**Calculated mean nearest-neighbour distance and density for crystals of 5 elements**

VASP calculations with PBEsol gave the mean nearest-neighbour distance and density of the 10 crystals of 5 elements set out in the table. No calculation was needed for the mean atomic mass, which is fixed by the formula.

```
crystal        structure  mean nearest-neighbour distance (Å)  mean atomic mass (u)  density (g/cm³)
Zn2Hg4Te3Se2S         Pm                                2.571                 125.5            7.241
Y2Re4Si2BC          C2/m                                2.220                 100.2           10.627
ZrTa2NbSi3Ge          Pm                                2.598                  87.9            8.913
HfRuSnPbO6         F-43m                                2.141                  70.1            9.076
CsKTlAgCl6        P4/nmm                                2.803                  69.7            4.094
CoNiPd2Si2Ge2         Pm                                2.356                  66.5            8.021
BaSrZnWO6          F-43m                                2.122                  57.0            7.352
BaSrTiNbO6        P4/mmm                                2.144                  46.2            5.994
Ba2SrCaTi4O12     I4/mmm                                2.120                  39.3            5.382
BaSrH3NO6            P-6                                1.358                  28.2            3.923
```

For density, the extremes are Y2Re4Si2BC at 10.627 g/cm³ and BaSrH3NO6 at 3.923 g/cm³, the former being the highest and the latter the lowest in the set. There is a general tendency in the table for a higher density to go with a higher mean atomic mass, although it does not hold for every pair. Compare HfRuSnPbO6 and Zn2Hg4Te3Se2S. Although HfRuSnPbO6 has the higher density (9.076 g/cm³, with 7.241 g/cm³ for Zn2Hg4Te3Se2S), its mean atomic mass is lower, at 70.1 u against 125.5 u. The lower density of Zn2Hg4Te3Se2S comes entirely from the room its atoms take up (28.777 Å³ per atom, against 12.834 Å³ for HfRuSnPbO6), which outweighs their greater mass. Although the density of Zn2Hg4Te3Se2S (7.241 g/cm³) is close to that of BaSrZnWO6 (7.352 g/cm³), the mean atomic mass is quite different, 125.5 u for Zn2Hg4Te3Se2S and 57.0 u for BaSrZnWO6.

It should be kept in mind that calculations of this sort leave open whether all these crystals can be made, and that some are only hypothetical.